Crystals that contain arsenic: density of states at the Fermi level and mean nearest-neighbour distance

Unnamed-code calculations with PBEsol supplied the density of states at the Fermi level and mean nearest-neighbour distance of the 7 crystals that contain arsenic tabulated below. Unlike the other columns, the mean atomic mass requires no calculation beyond the formula.

| crystal | structure | DOS at the Fermi level (states/eV per atom) | mean nearest-neighbour distance (Å) | mean atomic mass (u) |
|---|---|---|---|---|
| Al2GaBSbAs5 | R3m | 0.28 | 2.37 | 63 |
| BaFe2As2 | I4/mmm | 0.61 | 2.50 | 80 |
| Ba2VAsO6 | Amm2 | 0.28 | 1.95 | 50 |
| Gd2GaAu2As | P-6m2 | 0.47 | 2.74 | 142 |
| BeGeAs2 | R3m | 0.05 | 2.29 | 58 |
| Al2AsP | R-3m | 0.32 | 2.55 | 40 |
| Pb2BiAsO6 | P4/mmm | 0.18 | 2.17 | 79 |

The density of states at the Fermi level and the mean nearest-neighbour distance mostly rise together in this table. Against the trend, Ba2VAsO6 combines a higher density of states at the Fermi level than BeGeAs2 (0.28 states/eV per atom versus 0.05 states/eV per atom) with a smaller mean nearest-neighbour distance (1.95 Å versus 2.29 Å).

As with all calculations of this kind, the results do not show whether each crystal can be made, and some exist only on paper.